The table below lists the calculated densities of 12 crystals of space group Fm-3m, obtained with PBEsol in the unnamed plane-wave code. The mean atomic mass is not a calculated result: it follows directly from the formula.

| crystal | mean atomic mass (u) | density (g/cm³) |
|---|---|---|
| Ni7Pd | 64.7 | 9.769 |
| ZrTaF6 | 48.3 | 4.548 |
| ZrNiF6 | 33.0 | 3.462 |
| LiOsPb2O6 | 70.8 | 9.706 |
| ScZn2SbO6 | 39.3 | 5.344 |
| Cd2SiSnO6 | 46.8 | 7.173 |
| ScHg2SbO6 | 66.4 | 8.656 |
| Sr2TiMoO6 | 41.5 | 5.719 |
| InAu3 | 176.4 | 16.272 |
| BaZr3 | 102.8 | 6.833 |
| InAg7 | 108.7 | 10.508 |
| Ba2HfTiO6 | 59.7 | 7.405 |

The density ranges from 3.462 g/cm³ for ZrNiF6 up to 16.272 g/cm³ for InAu3. Next, set density against mean atomic mass. On the whole, the crystals with a higher density are those with a higher mean atomic mass. Ni7Pd runs against this trend. Its density is higher than that of BaZr3 (9.769 g/cm³ against 6.833 g/cm³), yet its mean atomic mass is lower (64.7 u against 102.8 u). Why is BaZr3 less dense than Ni7Pd despite its heavier atoms? Each atom occupies more space (24.97 Å³ against 10.99 Å³), and since density is mean atomic mass over volume per atom, this outweighs the extra mass. We find a further exception in Sr2TiMoO6 and ZrTaF6. Although Sr2TiMoO6 has the higher density of the two, 5.719 g/cm³ compared with 4.548 g/cm³, its mean atomic mass (41.5 u) is lower than that of ZrTaF6 (48.3 u). The larger volume per atom of ZrTaF6 explains the result: 17.62 Å³, compared with 12.05 Å³ for Sr2TiMoO6. Density being mean atomic mass over volume per atom, ZrTaF6 ends up less dense although its atoms are heavier. The 3 crystals that contain zirconium have a mean density of 4.948 g/cm³. The others average 8.950 g/cm³.

Keep in mind that some of these crystals exist only on paper, and calculations like these do not tell us whether all of them can be made.